## Crystals of the CsCl type that contain iodine: mean nearest-neighbour distance and refractive index

Values of mean nearest-neighbour distance and refractive index for 6 crystals of the CsCl type that contain iodine are given below. They were calculated with VASP 6.6.1 at the PBEsol level.

| crystal | mean nearest-neighbour distance (Å) | long-wavelength refractive index |
|---|---|---|
| LiI | 3.2997 | 2.119 |
| NaI | 3.4513 | 1.960 |
| TlI | 3.5813 | 2.776 |
| KI | 3.6646 | 1.842 |
| RbI | 3.7722 | 1.834 |
| CsI | 3.9081 | 1.868 |

The mean nearest-neighbour distance ranges from 3.2997 Å for LiI to 3.9081 Å for CsI. Where the mean nearest-neighbour distance is larger, the refractive index is mostly lower. Compare TlI with LiI. The mean nearest-neighbour distance is 3.5813 Å for TlI and 3.2997 Å for LiI. The refractive index is 2.776 for TlI and 2.119 for LiI, so TlI has the higher refractive index despite its larger mean nearest-neighbour distance. The mean nearest-neighbour distance grows at each step down the group in the series LiI 3.2997 Å, NaI 3.4513 Å, KI 3.6646 Å, RbI 3.7722 Å, CsI 3.9081 Å.